Here we have 15 crystals that contain arsenic, and for each one the table lists the minimum optical phonon frequency, Debye temperature and mean nearest-neighbour distance, which we calculated with PET-OMAD-S in UPET 0.3.1.

| crystal | min. optical phonon at Γ (cm⁻¹) | elastic Debye temperature (K) | mean nearest-neighbour distance (Å) |
|---|---|---|---|
| Nb2SiAs (P6_3/mmc) | 108.3 | 414 | 2.536 |
| Ga2BAs2P (Imm2) | 76.2 | 412 | 2.175 |
| Al3As2P (Imm2) | 87.0 | 399 | 2.400 |
| Al4SbAs2P (Pm) | 53.7 | 352 | 2.445 |
| GaAl3As4 (I-42m) | 82.8 | 350 | 2.458 |
| Ga3AlAs4 (P-4m2) | 63.5 | 321 | 2.454 |
| Y4Sb2AsP (P2/m) | 73.0 | 306 | 2.897 |
| Ga4SbAs2P (Pmm2) | 56.4 | 304 | 2.428 |
| CdSiAs2 (I-42d) | 43.8 | 287 | 2.434 |
| BaRu2As2 (I4/mmm) | 82.1 | 269 | 2.619 |
| NaLaAl2As2 (Pm) | 80.0 | 243 | 2.677 |
| HgSnAsN (P3m1) | 44.6 | 222 | 2.262 |
| Al2InBiAs2 (P3m1) | 32.0 | 212 | 2.559 |
| In7Sb4As3 (Cm) | 33.9 | 199 | 2.701 |
| Ag6AsPTe8 (Pm) | 14.6 | 140 | 2.624 |

Among these crystals, Nb2SiAs has the highest minimum optical phonon frequency, 108.3 cm⁻¹, while Ag6AsPTe8 has the lowest, 14.6 cm⁻¹. So minimum optical phonon frequency and Debye temperature tend to rise together, and a higher minimum optical phonon frequency generally means a higher Debye temperature. Against the trend, BaRu2As2 has a higher minimum optical phonon frequency than Al4SbAs2P, 82.1 cm⁻¹ against 53.7 cm⁻¹, and a Debye temperature that is lower, 269 K against 352 K.